**Crystals of space group I-43m: density and lattice parameter a**

The following density and lattice parameter a of 7 crystals of space group I-43m come from calculations I ran in UPET 0.3.1 with PET-OMAD-S. The mean atomic mass needs no calculation. I derived it from the formula of each crystal.

```
crystal	density (g/cm³)	mean atomic mass (u)	a (Å)
Na3PSe4	3.653	51.98	7.23
Na3AsSe4	3.939	57.47	7.29
Na3BiSe4	4.862	74.23	7.40
Na3SbSe4	4.144	63.33	7.40
Li3NbO4	4.011	22.22	8.38
Li3TaO4	5.967	33.22	8.40
Li3BiO4	5.957	36.72	8.69
```

Where the density is higher, the lattice parameter a tends to be larger too. Na3BiSe4 goes against this. Its density is higher than that of Li3NbO4 (4.862 g/cm³ against 4.011 g/cm³), yet its lattice parameter a is smaller (7.40 Å against 8.38 Å). Replacing one element by the next in its group raises the density at every step (Na3PSe4 3.653 g/cm³, Na3AsSe4 3.939 g/cm³, Na3SbSe4 4.144 g/cm³, Na3BiSe4 4.862 g/cm³). Of all entries, Li3TaO4 shows the highest density (5.967 g/cm³) and Na3PSe4 the lowest (3.653 g/cm³). Among the 4 entries that contain selenium, the density averages 4.149 g/cm³. The remaining crystals average 5.312 g/cm³.